Fermi velocity, lattice parameter c, volume per atom and density of states near the Fermi level of crystals with the hcp structure

For 7 crystals with the hcp structure, the Fermi velocity, lattice parameter c, volume per atom and density of states near the Fermi level below were calculated with LAK using VASP.

| crystal | mean Fermi velocity (×10⁵ m/s) | c (Å) | volume per atom (Å³) | DOS within 0.2 eV of the Fermi level (states/eV per atom) |
|---|---|---|---|---|
| Cu | 10.393 | 4.216 | 12.22 | 0.317 |
| Os | 8.145 | 4.336 | 14.28 | 0.563 |
| Tc | 5.167 | 4.448 | 14.76 | 1.031 |
| Zn | 13.144 | 4.863 | 15.16 | 0.212 |
| W | 5.590 | 5.030 | 16.61 | 0.750 |
| Mo | 5.594 | 5.067 | 16.75 | 1.027 |
| Au | 14.687 | 4.998 | 19.31 | 0.275 |

As a rule, the volume per atom is larger where the lattice parameter c is larger. Against this, W has a larger lattice parameter c than Au (5.030 Å against 4.998 Å) but a smaller volume per atom (16.61 Å³ against 19.31 Å³). The largest lattice parameter c belongs to Mo (5.067 Å), the smallest lattice parameter c to Cu (4.216 Å).